## Results for crystals that contain chromium: maximum atomic spin moments

For 11 crystals that contain chromium, the maximum atomic spin moments were calculated with PBE using Quantum ESPRESSO, and the results are given below. Values of mean atomic mass follow from each formula and are not outputs of the calculations.

```
crystal,structure,max. spin moment of an atom (μB),mean atomic mass (u)
Hf4TiCrN6,Cmmm,2.560,74.82
Cr3SiO8,Pmmm,1.761,26.01
NbCrP,Pnma,1.276,58.63
KCrS2,R-3m,2.792,38.80
Cr2HgS4,spinel,2.740,61.83
VCrS4,P222_1,2.028,38.53
KCr2FeO8,C2/m,3.722,27.24
Cr3GaP,Pm-3m,2.310,51.34
CrSb2,Pnn2,2.615,98.51
Hf2CrN3,I4/mmm,2.518,75.17
TiCr3N4,Pm-3m,2.292,32.49
```

Sorting by mean atomic mass gives no clear order in maximum atomic spin moment. Of all entries, KCr2FeO8 has the largest maximum atomic spin moment, 3.722 μB, and NbCrP the smallest, 1.276 μB.